## Table of maximum atomic spin moment, work function and density of states near the Fermi level for films that contain iridium

The table lists the maximum atomic spin moment, work function and density of states near the Fermi level of 7 films that contain iridium. All values were calculated with PBE in SIESTA 5.4.2. Before these calculations, the structures had been relaxed with a different method, PBEsol.

\begin{tabular}{lrrrrr}
\hline
crystal & crystal structure & film & max. spin moment of an atom (μB) & work function (eV) & DOS within 0.2 eV of the Fermi level (states/eV per atom) \\
\hline
Cs2IrCl6(111) & Fm-3m & 11.7 Å & 0.56 & 5.516 & 0.77 \\
Co2Ir(0001) & – & 12 Å, Ir at the surface & 1.70 & 5.097 & 0.98 \\
Co3IrRu(110) & I4mm & 7.4 Å & 1.79 & 4.707 & 1.40 \\
Co6Ir(100) & C2/m & 4.1 Å & 1.81 & 4.269 & 1.00 \\
Co2PtIr(100) & I-4m2 & 7.3 Å & 1.87 & 4.687 & 1.52 \\
CoAgIr(100) & Imm2 & 4.0 Å & 2.10 & 3.835 & 1.57 \\
Mn2AuIr(110) & P4/mmm & 5.9 Å & 4.22 & 4.362 & 0.94 \\
\hline
\end{tabular}

In the table, the maximum atomic spin moment ranges from 0.56 μB for Cs2IrCl6(111) to 4.22 μB for Mn2AuIr(110). So Mn2AuIr(110) has the largest maximum atomic spin moment and Cs2IrCl6(111) the smallest maximum atomic spin moment. In most cases, a larger maximum atomic spin moment goes with a smaller work function. There may be exceptions. Co2PtIr(100) and Co6Ir(100) go against this trend. The maximum atomic spin moment of Co2PtIr(100) is larger (1.87 μB against 1.81 μB). But its work function is larger (4.687 eV against 4.269 eV).